# Table of bulk modulus, Drude plasma energy, elastic constant C44 and Poisson's ratio, crystals of two elements

For 12 crystals of two elements I calculated bulk modulus, Drude plasma energy, elastic constant C44 and Poisson's ratio with PBEsol. The runs were done in the unnamed plane-wave code, and the results are in the table.

| crystal | bulk modulus (GPa) | Drude plasma energy (eV) | C44 (GPa) | Poisson's ratio |
|---|---|---|---|---|
| ScSe (rock salt) | 91 | 6.1 | 23.3 | 0.29 |
| CuAg (WC type) | 136 | 8.6 | 39.5 | 0.36 |
| AlAu2 (I4/mmm) | 155 | 7.4 | 49.0 | 0.41 |
| Ti3Mo2 (R-3m) | 164 | 4.3 | 61.1 | 0.34 |
| AlRh (NiAs type) | 190 | 6.6 | 61.5 | 0.32 |
| Ru3Si2 (P-3m1) | 235 | 6.3 | 76.7 | 0.36 |
| Nb2Mo (P-3m1) | 211 | 8.2 | 78.7 | 0.38 |
| GaNi (CsCl type) | 176 | 7.3 | 94.9 | 0.38 |
| Cu3Pt (Cu3Au type) | 200 | 6.6 | 97.8 | 0.35 |
| YPt3 (Cu3Au type) | 196 | 5.0 | 105.9 | 0.31 |
| Rh5Mo (P-62m) | 302 | 5.3 | 109.2 | 0.30 |
| NbW3 (P4/mmm) | 288 | 7.3 | 115.7 | 0.31 |

Bulk modulus ranges from 91 GPa for ScSe to 302 GPa for Rh5Mo. In most cases, the crystal with the higher bulk modulus also has the higher elastic constant C44. The tendency breaks for Ru3Si2 and YPt3. Although the bulk modulus of Ru3Si2 (235 GPa) is higher than that of YPt3 (196 GPa), the elastic constant C44 of Ru3Si2 (76.7 GPa) is lower than that of YPt3 (105.9 GPa).